The following table contains calculated values of volume per atom and density for 13 crystals of space group P-6m2 that contain silicon. The calculations were carried out in the unnamed code with r2SCAN. It should be kept in mind that the mean atomic mass follows from the formula and is not a result of the calculations.

| crystal | volume per atom (Å³) | density (g/cm³) | mean atomic mass (u) |
|---|---|---|---|
| SiCO4 | 13.3 | 2.17 | 17.35 |
| ScAlSi | 17.8 | 3.12 | 33.34 |
| MgCo6Si5Ge | 11.8 | 6.39 | 45.46 |
| SrAlSi | 24.9 | 3.17 | 47.56 |
| Nb6AlSiC4 | 13.2 | 6.92 | 55.05 |
| MgCo6Si2Ge4 | 12.4 | 7.48 | 55.74 |
| TaNi6Si4 | 11.7 | 8.32 | 58.68 |
| Ti12In2SiSn | 17.3 | 5.70 | 59.43 |
| CoPdRu2Si2 | 12.8 | 9.18 | 70.61 |
| TiWSi2 | 14.8 | 8.07 | 71.97 |
| TaNbSi2 | 20.7 | 6.61 | 82.51 |
| ZrWSi2 | 17.3 | 7.93 | 82.81 |
| HfWSi2 | 16.3 | 10.68 | 104.62 |

For HfWSi2, the density is highest in the table, at 10.68 g/cm³. For SiCO4, it is lowest, at 2.17 g/cm³. A higher density mostly goes with a higher mean atomic mass in this table, but not in every case. The trend does not hold everywhere. Compared with TaNbSi2, TaNi6Si4 has a higher density (8.32 g/cm³ against 6.61 g/cm³), but its mean atomic mass is lower (58.68 u against 82.51 u). The lower density of TaNbSi2 may seem surprising, since its atoms are heavier than those of TaNi6Si4. The reason is that each atom occupies more space, 20.7 Å³ against 11.7 Å³. A further exception is found for Nb6AlSiC4 and Ti12In2SiSn. The higher density is held by Nb6AlSiC4 (6.92 g/cm³ against 5.70 g/cm³), yet its mean atomic mass is lower: 55.05 u compared with 59.43 u for Ti12In2SiSn. Why is Ti12In2SiSn less dense than Nb6AlSiC4 when its atoms are heavier? The atoms of Ti12In2SiSn take up more room (17.3 Å³ compared with 13.2 Å³), and this outweighs the greater mass. When the mean density is taken separately, 8.89 g/cm³ is obtained for the 3 crystals that contain tungsten and 5.91 g/cm³ for the others.